### Calculated degree of spin polarisation near the Fermi level, lattice parameter a and density of states near the Fermi level of crystals of space group P3m1 that contain nitrogen

The table brings together 6 crystals of space group P3m1 that contain nitrogen and their degree of spin polarisation near the Fermi level, lattice parameter a and density of states near the Fermi level, every figure the result of a calculation with PBE, run in VASP.

```
crystal    degree of spin polarisation (%)  a (Å)  DOS within 0.2 eV of the Fermi level (states/eV per atom)
ZrHfCrN3                               6.0   3.17                                                       0.33
Ta2CrRuN4                             11.9   3.16                                                       0.44
TiCrMoN3                              21.1   2.98                                                       0.46
VPbAsN                                14.1   3.26                                                       0.51
Ta2Cr3CN4                             29.4   2.84                                                       0.51
VInAsN                                32.7   3.18                                                       0.55
```

The lattice parameter a spans the range from 2.84 Å for Ta2Cr3CN4 to 3.26 Å for VPbAsN. There is no obvious pattern linking the density of states near the Fermi level to the lattice parameter a in this set.